## Computed density and refractive index of selected crystals of three elements

For 9 crystals of three elements, the density and refractive index were calculated with PBE, using the unnamed code, and are summarised in the table.

```
crystal   structure  density (g/cm³)  long-wavelength refractive index
Na2SnCl6      Fm-3m              2.5                             1.687
AgNO3          R-3c              4.0                             1.880
MgZnO2         P3m1              4.1                             1.950
YAlO3          R-3c              5.3                             2.060
ZnSiN2       Pna2_1              4.8                             2.278
AlGa5N6          Cm              5.5                             2.389
MgZnSe2        P3m1              4.1                             2.426
ZnGeN2       P2_1/c              5.6                             2.444
ScGaN2         R-3m              5.6                             3.010
```

Nearly equal values of the density are found for AlGa5N6 and ScGaN2 (5.5 g/cm³, 5.6 g/cm³), but the refractive index is clearly different (2.389 against 3.010). The density and the refractive index tend to rise together, with a higher density usually accompanied by a higher refractive index. An exception is seen for YAlO3 and MgZnSe2: YAlO3 has the higher density of the two (5.3 g/cm³ against 4.1 g/cm³), yet its refractive index is lower (2.060 against 2.426). The 5 crystals that contain nitrogen have a mean density of 5.1 g/cm³, the others one of 4.0 g/cm³.